Crystals that contain oxygen: elastic constant C12, mean nearest-neighbour distance and band gap

We look at 6 crystals that contain oxygen. Their elastic constant C12, mean nearest-neighbour distance and band gap were calculated with r2SCAN+D4. The code was the unnamed code.

| crystal | structure | C12 (GPa) | mean nearest-neighbour distance (Å) | band gap (eV) |
|---|---|---|---|---|
| CsSe2O6 | Fd-3m | 72 | 1.9831 | 0.00 |
| ZnCdO2 | P3m1 | 98 | 2.0097 | 0.43 |
| InCuO2 | P6_3/mmc | 83 | 1.9132 | 0.70 |
| GaInCu2O4 | P-6m2 | 94 | 1.8976 | 0.80 |
| CsS2O6 | R-3m | 61 | 1.8196 | 1.25 |
| LuGaO3 | R-3 | 173 | 1.9943 | 4.54 |

Compare elastic constant C12 and mean nearest-neighbour distance. In most cases, the crystal with the higher elastic constant C12 also has the larger mean nearest-neighbour distance. Compare GaInCu2O4 with CsSe2O6. GaInCu2O4 has the higher elastic constant C12: 94 GPa against 72 GPa. Its mean nearest-neighbour distance is smaller, though: 1.8976 Å against 1.9831 Å.